Listed in this table are 10 crystals that contain yttrium, together with their band gap and effective electron mass. All values were calculated with PBEsol using Quantum ESPRESSO.

```
crystal    structure  band gap (eV)  electron mass (mₑ)
YAlIn2O6          R3           2.37               0.305
La3YO6            Pm           3.77               1.207
Y2ScGaN4       P-42m           0.53               0.290
La4Y2O9         C2/m           3.76               1.197
Y2AlGaN4          Cm           1.31               0.199
YInN2             Cm           1.17               0.165
Cs2YAgCl6      Fm-3m           3.70               0.369
Y2ScGaN4         R3m           0.50               0.290
Y2C3N6          C2/m           2.37               0.782
YIn3N4          C2/m           0.59               0.110
```

The band gap generally increases with the effective electron mass. Where the effective electron mass is larger, the band gap is for the most part larger too. Compare Y2ScGaN4 (R3m) and YInN2: the effective electron mass is larger for Y2ScGaN4 (R3m) (0.290 mₑ against 0.165 mₑ), whereas the band gap of Y2ScGaN4 (R3m) is smaller (0.50 eV against 1.17 eV). This does not follow the tendency. Averaged over the 6 crystals that contain nitrogen, the band gap amounts to 1.08 eV. For the others, the average is 3.40 eV.